# Effective electron mass, band gap and density of crystals of space group Cm: calculated values

Using CP2K and PBE+D3(BJ), we determined the effective electron mass, band gap and density of 7 crystals of space group Cm. The table summarizes these results.

| crystal | electron mass (mₑ) | band gap (eV) | density (g/cm³) |
|---|---|---|---|
| AlGaIn2O6 | 0.215 | 1.58 | 6.05 |
| Ga3InO6 | 0.182 | 1.33 | 5.98 |
| MgZn2CdSe4 | 0.106 | 1.19 | 4.80 |
| Ga2AsP | 0.063 | 0.99 | 4.71 |
| MgZn2CdO4 | 0.157 | 0.72 | 5.18 |
| Cd6TeSe2S3 | 0.078 | 0.47 | 5.19 |
| GaAlSb2 | 0.050 | 0.32 | 4.84 |

A higher density was, as a rule, accompanied by a larger effective electron mass. The tendency did not hold for Cd6TeSe2S3 compared with MgZn2CdSe4: with a higher density (5.19 g/cm³ against 4.80 g/cm³), Cd6TeSe2S3 had a smaller effective electron mass, 0.078 mₑ against 0.106 mₑ.

A mean density of 5.74 g/cm³ was found for the 3 crystals that contain oxygen, and one of 4.88 g/cm³ for the rest. The highest density in the table was found for AlGaIn2O6, at 6.05 g/cm³, and the lowest for Ga2AsP, at 4.71 g/cm³. The effective electron mass of MgZn2CdO4 (0.157 mₑ) and that of Cd6TeSe2S3 (0.078 mₑ) differed clearly, although their density was nearly the same, at 5.18 g/cm³ and 5.19 g/cm³.